**Crystals that contain zirconium: volume per atom, Young's modulus and elastic constant C13**

For each of 12 crystals that contain zirconium, the table gives volume per atom, Young's modulus and elastic constant C13. Values are results of SevenNet-l3i5 calculations carried out with SevenNet.

<table>
<tr><th>crystal</th><th>structure</th><th>volume per atom (Å³)</th><th>Young's modulus (GPa)</th><th>C13 (GPa)</th></tr>
<tr><td>ZrHf</td><td>R-3m</td><td>22.97</td><td>64.9</td><td>85.9</td></tr>
<tr><td>Zr2Hf2TiS10</td><td>R-3m</td><td>18.78</td><td>115.2</td><td>64.1</td></tr>
<tr><td>ZrAgSiAs</td><td>P4/nmm</td><td>17.99</td><td>98.4</td><td>77.6</td></tr>
<tr><td>Zr3CuPd3Si2</td><td>P-62m</td><td>16.79</td><td>118.1</td><td>134.0</td></tr>
<tr><td>Ba2ZrHfO6</td><td>P4/mmm</td><td>15.13</td><td>232.2</td><td>80.2</td></tr>
<tr><td>ZrHfPb2O6</td><td>P4/mmm</td><td>14.63</td><td>200.2</td><td>87.4</td></tr>
<tr><td>Sr3ZrNb2O9</td><td>P-3m1</td><td>14.03</td><td>171.4</td><td>134.0</td></tr>
<tr><td>ZrVC</td><td>R3m</td><td>13.96</td><td>128.2</td><td>96.6</td></tr>
<tr><td>ZrHfWN3</td><td>P3m1</td><td>11.47</td><td>197.6</td><td>240.8</td></tr>
<tr><td>ZrMoN2</td><td>R-3m</td><td>11.43</td><td>178.3</td><td>224.7</td></tr>
<tr><td>Zr3HfTi2N6</td><td>P-3m1</td><td>11.30</td><td>321.6</td><td>183.8</td></tr>
<tr><td>Zr4SiO10</td><td>R-3m</td><td>10.74</td><td>149.2</td><td>201.2</td></tr>
</table>

Crystals with a higher elastic constant C13 tend to have a smaller volume per atom, though not in every case. A counterexample is ZrHf against ZrAgSiAs: its elastic constant C13 is higher (85.9 GPa against 77.6 GPa), but its volume per atom of 22.97 Å³ is larger than the 17.99 Å³ of ZrAgSiAs.